# Crystals that contain copper and their formation energy, elastic constant C11 and bulk modulus

Listed here are 14 crystals that contain copper with their formation energy, elastic constant C11 and bulk modulus. All values were calculated with LDA in SIESTA.

| crystal | structure | formation energy (eV/atom) | C11 (GPa) | bulk modulus (GPa) |
|---|---|---|---|---|
| CuTeCN | P6_3mc | 0.492 | 53.87 | 47 |
| TlCuTe2 | I-42d | 0.024 | 62.32 | 49 |
| In3CuP2Te2 | P-4m2 | -0.151 | 103.75 | 63 |
| NaCuSe | P4/nmm | -0.607 | 110.23 | 54 |
| Al2CuAsTe2 | I-4m2 | -0.306 | 115.83 | 68 |
| NaCuS | P4/nmm | -0.813 | 133.23 | 68 |
| NaCu2 | cubic Laves | 0.152 | 135.39 | 84 |
| Al2CuAsS2 | I-4m2 | -0.795 | 152.82 | 88 |
| LiYCu4 | F-43m | -0.179 | 170.43 | 118 |
| Al2CoCu | Heusler | -0.423 | 209.19 | 168 |
| Al2NiCu | P4/mmm | -0.487 | 229.59 | 174 |
| CuPd | CsCl type | -0.101 | 237.91 | 209 |
| CuO | P4_2/mmc | -0.800 | 251.65 | 189 |
| CuIr | P4/mmm | 0.300 | 419.35 | 274 |

- At 419.35 GPa, the elastic constant C11 of CuIr is the highest in the table, while CuTeCN has the lowest, 53.87 GPa.
- Where the elastic constant C11 is higher, the bulk modulus is in most cases higher too.
- This does not hold for NaCuSe and In3CuP2Te2. The elastic constant C11 of NaCuSe is higher (110.23 GPa against 103.75 GPa), while its bulk modulus is lower (54 GPa against 63 GPa).